### Calculated band gap, ionisation energy and electron affinity of films that contain oxygen

Listed here are band gap, ionisation energy and electron affinity for 8 films that contain oxygen. They were obtained from calculations with GPAW at the PBEsol level. Geometry relaxation had been carried out with PBE and was not repeated here.

```
crystal         crystal structure                    film  band gap (eV)  ionisation energy (eV)  electron affinity (eV)
ZrO2(010)                       –  8 Å, Zr at the surface          2.233                    3.82                    1.59
CaHfTeO2(100)                I4mm                   7.6 Å          1.044                    3.04                    1.99
LiCuO(110)                 I4/mmm                  18.1 Å          1.527                    3.95                    2.43
NaCuO2(010)                  C2/m                   8.3 Å          0.513                    4.17                    3.66
TiSnPb2O6(100)               I4/m                  11.4 Å          1.894                    5.90                    4.01
CdO(110)              zinc blende                   9.1 Å          0.558                    5.72                    5.16
MgTaNbO6(100)              P4_2nm                   7.2 Å          2.552                    7.99                    5.43
SnSiO4(001)                  P2_1                   9.4 Å          2.492                    8.20                    5.71
```

The largest electron affinity in the table belongs to SnSiO4(001) (5.71 eV), the smallest to ZrO2(010) (1.59 eV). There is a tendency for the electron affinity to be larger in crystals whose ionisation energy is higher, with some exceptions. The tendency does not hold for ZrO2(010) compared with CaHfTeO2(100). With a higher ionisation energy (3.82 eV, against 3.04 eV for CaHfTeO2(100)), ZrO2(010) has a smaller electron affinity, 1.59 eV against 1.99 eV.